# Results for crystals that contain boron: transverse speed of sound and longitudinal speed of sound

The values below were calculated, not measured. They cover transverse speed of sound and longitudinal speed of sound for 10 crystals that contain boron and were obtained with MACE-MPA-0 in MACE.

```
crystal	structure	transverse speed of sound (km/s)	longitudinal speed of sound (km/s)
B6PN5	Cm	7.5	12.822
Cr2AlB	P6_3/mmc	4.7	8.135
TaB2	I4_1/amd	4.5	7.363
FeCoB	Ima2	4.4	7.459
ReMoB2	I-4m2	3.6	7.108
InB3P4	P-43m	3.4	6.669
Co2NiB	Pnma	3.4	6.557
Al3B3Bi2SbAs3	Cm	2.3	4.413
AlGa2BSb4	Cm	2.2	4.162
In2BP3	P3m1	2.1	4.757
```

- On the whole, a higher transverse speed of sound went with a higher longitudinal speed of sound in this table.
- TaB2 and FeCoB did not fit the tendency. TaB2 had the higher transverse speed of sound, 4.5 km/s against 4.4 km/s, and still the lower longitudinal speed of sound, 7.363 km/s against 7.459 km/s.
- In transverse speed of sound, the table spanned 2.1 km/s (In2BP3) to 7.5 km/s (B6PN5).